Calculated Poisson's ratio, longitudinal speed of sound, transverse speed of sound and maximum zone-centre phonon frequency without LO shift of crystals that contain tin

Below are the Poisson's ratio, longitudinal speed of sound, transverse speed of sound and maximum zone-centre phonon frequency without LO shift of 11 crystals that contain tin. All values come from calculations with PET-OMAD-S in UPET.

| crystal | Poisson's ratio | longitudinal speed of sound (km/s) | transverse speed of sound (km/s) | max. phonon at Γ, no LO shift (cm⁻¹) |
|---|---|---|---|---|
| SnPbTeSe (R3m) | 0.3340 | 3.015 | 1.5 | 120 |
| Sn2Pb6TeSe7 (Pm) | 0.2979 | 3.129 | 1.7 | 138 |
| CaTl2Sn (P4/mmm) | 0.3269 | 2.644 | 1.3 | 160 |
| Hg6Sn2TeSe7 (Pm) | 0.3265 | 2.638 | 1.3 | 167 |
| W2GeSn3 (Cm) | 0.2280 | 4.798 | 2.8 | 233 |
| Ge2Sn (I4_1/amd) | 0.2828 | 4.028 | 2.2 | 244 |
| Ge9Sn (R3m) | 0.2592 | 4.406 | 2.5 | 277 |
| HfSnS4 (Imma) | 0.2279 | 3.964 | 2.4 | 328 |
| GaAgSnS4 (I-4) | 0.2748 | 3.644 | 2.0 | 344 |
| HfSnS4 (P2_1) | 0.3211 | 4.661 | 2.4 | 376 |
| Si2SnN4 (P2_1/m) | 0.3505 | 7.813 | 3.7 | 998 |

Crystals with a higher longitudinal speed of sound tend to have a higher maximum zone-centre phonon frequency without LO shift as well, though not without exception. Compare W2GeSn3 with GaAgSnS4: the longitudinal speed of sound is higher for W2GeSn3 (4.798 km/s) than for GaAgSnS4 (3.644 km/s), while the maximum zone-centre phonon frequency without LO shift of W2GeSn3 (233 cm⁻¹) is lower than that of GaAgSnS4 (344 cm⁻¹). This is an exception to the tendency. The calculations say nothing about whether all of these crystals can be made. Some of them have so far only been described on paper.